Table of Fermi velocity and density of states near the Fermi level for crystals of two elements

Below are 20 crystals of two elements with their Fermi velocity and density of states near the Fermi level. The values come from r2SCAN calculations in VASP. The crystal structures had previously been relaxed with PBE. The mean atomic mass column is obtained from the formula, not from the calculations.

```
crystal             mean Fermi velocity (×10⁵ m/s)  DOS within 0.2 eV of the Fermi level (states/eV per atom)  mean atomic mass (u)
TiAl3 (Imm2)                                  5.57                                                       0.40                    32
BeNi (CsCl type)                              4.56                                                       0.47                    34
CoO (rock salt)                               0.84                                                       1.89                    37
NiS (NiAs type)                               3.42                                                       0.65                    45
FeNi3 (R-3m)                                  3.34                                                       0.96                    58
FeCo3 (P4/mmm)                                3.88                                                       0.71                    58
CoCu (R-3m)                                   5.32                                                       0.52                    61
FeCu3 (P4/mmm)                                5.28                                                       0.54                    62
BaSi2 (CdI2 type)                             5.69                                                       0.30                    64
TaAl3 (Imm2)                                  7.14                                                       0.36                    65
Co2Pd (I4/mmm)                                3.94                                                       0.83                    75
Zr2Cu (I4/mmm)                                4.08                                                       0.55                    82
TaMo3 (Cmmm)                                  7.04                                                       0.44                   117
TaMo2 (Fmmm)                                  7.52                                                       0.50                   124
Ta2C (CdI2 type)                              4.97                                                       0.22                   125
WMo2 (I4/mmm)                                 7.37                                                       0.53                   125
SmCd (CsCl type)                              0.99                                                       3.69                   131
GaBi (NiAs type)                              9.72                                                       0.58                   139
IrSn (NiAs type)                              8.13                                                       0.38                   155
ZrIr3 (Cu3Au type)                            5.23                                                       0.65                   167
```

The density of states near the Fermi level tends to fall as the Fermi velocity rises. Compare GaBi with Ta2C: the Fermi velocity is 9.72 ×10⁵ m/s and 4.97 ×10⁵ m/s respectively, so GaBi has the higher Fermi velocity, yet its density of states near the Fermi level is higher (0.58 states/eV per atom against 0.22 states/eV per atom). Splitting the table, the 3 crystals that contain molybdenum average 7.31 ×10⁵ m/s in Fermi velocity, while the others average 4.83 ×10⁵ m/s.